**Calculated band gap and effective hole mass for crystals that contain hafnium**

The table below lists the band gap and effective hole mass of 12 crystals that contain hafnium, which I calculated with RPBE in SIESTA. Before these runs, the structures had already been relaxed with PBE.

```
crystal	structure	band gap (eV)	hole mass (mₑ)
ZrHfGe2O8	Pm	3.7	3.0
Zr2HfSiO8	Pmm2	1.6	1.4
Sr3Hf2SnO9	P4/mmm	2.7	1.4
HfAl2PbO6	Imm2	3.1	1.3
Ba3HfTi2O9	P4mm	1.8	1.2
Zr2HfSnPb4O12	I4mm	2.3	0.8
HfTi2Ge3O9	P4mm	1.5	0.8
HfSnPb2O6	P4mm	2.5	0.8
ZrHfPb2O6	P4mm	2.3	0.7
HfTi2Sn3O9	P4mm	0.9	0.6
Hf3N4	I-43d	1.0	0.5
Zr2HfGeS8	Pmm2	0.3	0.5
```

In terms of band gap, ZrHfGe2O8 was at the top with 3.7 eV and Zr2HfGeS8 at the bottom with 0.3 eV. Crystals with a larger effective hole mass mostly had a larger band gap as well. This did not hold for Zr2HfSiO8 compared with HfSnPb2O6. With a larger effective hole mass of 1.4 mₑ against 0.8 mₑ, Zr2HfSiO8 still had a smaller band gap, 1.6 eV against 2.5 eV. Another exception was HfTi2Ge3O9. Its effective hole mass of 0.8 mₑ was larger than the 0.7 mₑ of ZrHfPb2O6, but its band gap, 1.5 eV, was smaller than the 2.3 eV of ZrHfPb2O6.